**Formation energy and minimum optical phonon frequency of crystals that contain cerium**

Calculated formation energy and minimum optical phonon frequency for 16 crystals that contain cerium (PBEsol, the unnamed code).

<table>
<tr><th>crystal</th><th>formation energy (eV/atom)</th><th>min. optical phonon at Γ (cm⁻¹)</th></tr>
<tr><td>CeB6 (Pm-3m)</td><td>-0.50</td><td>178</td></tr>
<tr><td>CeCo2Si2 (I4/mmm)</td><td>-0.80</td><td>150</td></tr>
<tr><td>CeSO (half-Heusler)</td><td>-2.18</td><td>135</td></tr>
<tr><td>Ce2YO3 (P-3m1)</td><td>-2.96</td><td>118</td></tr>
<tr><td>LaCe2O3 (P-3m1)</td><td>-2.94</td><td>109</td></tr>
<tr><td>Ce2AsN (R-3m)</td><td>-1.33</td><td>106</td></tr>
<tr><td>Ce2GdO3 (P-3m1)</td><td>-2.95</td><td>105</td></tr>
<tr><td>CeYCo6B4 (P6/mmm)</td><td>-0.55</td><td>80</td></tr>
<tr><td>CeSeO (half-Heusler)</td><td>-1.83</td><td>54</td></tr>
<tr><td>RbCeSeO (Pmm2)</td><td>-1.82</td><td>51</td></tr>
<tr><td>Ce2ZrS6 (P-3m1)</td><td>-1.68</td><td>47</td></tr>
<tr><td>Ce2ZrSe6 (P-3m1)</td><td>-1.41</td><td>30</td></tr>
<tr><td>CeIr5 (P6/mmm)</td><td>-0.28</td><td>-28</td></tr>
<tr><td>CeTl3F6 (Fm-3m)</td><td>-2.45</td><td>-100</td></tr>
<tr><td>CeTeO (half-Heusler)</td><td>-1.16</td><td>-130</td></tr>
<tr><td>Ce3TiO8 (C2/m)</td><td>-3.26</td><td>-284</td></tr>
</table>

The highest formation energy in the table is that of CeIr5 (-0.28 eV/atom), the lowest that of Ce3TiO8 (-3.26 eV/atom). Sorting by minimum optical phonon frequency does not put the formation energy in any recognisable order. Similar minimum optical phonon frequency, different formation energy: Ce2AsN has 106 cm⁻¹ and -1.33 eV/atom, Ce2GdO3 has 105 cm⁻¹ and -2.95 eV/atom. For the 8 entries that contain oxygen, the mean formation energy comes to -2.39 eV/atom, against -1.12 eV/atom for the others. Replacing one element by the next one down its group raises the formation energy each time: CeSO -2.18 eV/atom, CeSeO -1.83 eV/atom, CeTeO -1.16 eV/atom. Where the table shows a negative frequency, read it as imaginary. It indicates that the structure is unstable in this form.